# Computed outward shift of the neighbours and maximum shift of a host atom in point defects in crystals that contain sodium

Calculations with PET-OMat-S, performed in UPET, provide the outward shift of the neighbours and maximum shift of a host atom of the 9 point defects in crystals that contain sodium gathered in the following table.

```
crystal,crystal structure,defect,mean outward shift of neighbours (Å),max. shift of a host atom (Å)
Na3Bi,P6_3/mmc,"Na vacancy (9-fold site), cell of 23 atoms",-0.2,0.33
Na6CdCl8,Fm-3m,"Na vacancy, cell of 29 atoms",0.1,0.14
NaSi2N3,Cmc2_1,"N vacancy (3-fold site), cell of 35 atoms",0.0,0.08
NaLi3H8N4,I-4,"Li vacancy (6-fold site), cell of 31 atoms",0.0,0.51
NaLiNb2O6,R3,"Nb-on-Na antisite, cell of 40 atoms",-0.2,0.36
Na3SbSe3,P2_13,"Sb vacancy, cell of 27 atoms",-0.3,2.18
Na3P,P6_3/mmc,"Na vacancy (9-fold site), cell of 23 atoms",-0.3,0.48
NaCl,rock salt,"Cl vacancy, cell of 53 atoms",0.3,0.26
NaInSe2,R-3m,"Na-on-In antisite, cell of 28 atoms",0.2,0.17
```

On the whole, the maximum shift of a host atom is smaller where the outward shift of the neighbours is larger, although the trend is not strict. Not every pair follows this pattern. Although the Cl vacancy in NaCl has a larger outward shift of the neighbours than the N vacancy in NaSi2N3, 0.3 Å versus 0.0 Å, its maximum shift of a host atom of 0.26 Å is larger than that of the N vacancy in NaSi2N3, which is 0.08 Å.